# Survey of crystals of space group P1 that contain chlorine: lattice parameter c, volume per atom, lattice parameter b and Young's modulus

For 8 crystals of space group P1 that contain chlorine, the lattice parameter c, volume per atom, lattice parameter b and Young's modulus were calculated with PET-OMat-S+D3(BJ), using UPET. The table collects the results.

```
crystal,c (Å),volume per atom (Å³),b (Å),Young's modulus (GPa)
Rb2Au2I3Cl3,8.18,34.75,7.409,9
YTaBr7Cl,7.80,32.14,6.543,13
YTaBr5Cl3,7.68,31.23,6.499,12
Rb2Au2ICl5,7.90,31.08,7.111,14
YTaBr2Cl6,7.55,29.37,6.368,13
Cd4AsPCl2,8.44,28.27,8.313,21
TaNbBr5Cl3,7.37,27.56,7.019,20
Mg2Zn2Br3Cl5,7.32,23.39,7.304,31
```

In general, the volume per atom is smaller where the Young's modulus is higher, though not in every case. YTaBr7Cl and YTaBr5Cl3 go against the tendency. With 13 GPa against 12 GPa, the Young's modulus of YTaBr7Cl is higher, while its volume per atom, 32.14 Å³, is larger than that of YTaBr5Cl3, 31.23 Å³. Among the 3 crystals that contain yttrium, the mean Young's modulus is 13 GPa. The other crystals give a mean of 19 GPa.